This entry collects Debye temperature, mean nearest-neighbour distance and maximum zone-centre phonon frequency without LO shift for 12 crystals that contain gallium. The values come from PET-OMAD-S+D3(BJ) calculations carried out in UPET. The mean atomic mass column is derived from the formula, not from the calculations.

```
crystal             elastic Debye temperature (K)  mean nearest-neighbour distance (Å)  max. phonon at Γ, no LO shift (cm⁻¹)  mean atomic mass (u)
GaInSb2 (P-4m2)                               212                               2.6708                                   211                   107
AlGa4Sb5 (R3m)                                241                               2.6153                                   332                    91
GaInP2 (P-4m2)                                323                               2.3937                                   345                    62
Ga5As3P2 (Imm2)                               339                               2.3602                                   372                    64
Y2ScGaN4 (P2/m)                               599                               2.2335                                   633                    44
YSc2GaN4 (Cmmm)                               686                               2.2000                                   645                    38
Sc2Ga3InN6 (P-3m1)                            625                               2.1532                                   671                    41
Al5GaP4N2 (Cm)                                542                               2.0816                                   675                    30
Sc2Al3GaN6 (Cm)                               942                               2.0389                                   756                    27
YGaN2 (Pmc2_1)                                333                               2.0068                                   680                    47
AlGa3InN5 (Cm)                                582                               1.9834                                   667                    42
AlGaInN3 (Cm)                                 541                               1.9325                                   703                    42
```

Crystals with a higher Debye temperature generally have a lower mean atomic mass, though not without exception. Y2ScGaN4 does not follow this pattern: its Debye temperature is higher than that of Al5GaP4N2 (599 K against 542 K), yet its mean atomic mass is higher (44 u against 30 u). Among the 8 crystals that contain nitrogen, the Debye temperature averages 606 K. Among the remaining crystals it averages 279 K.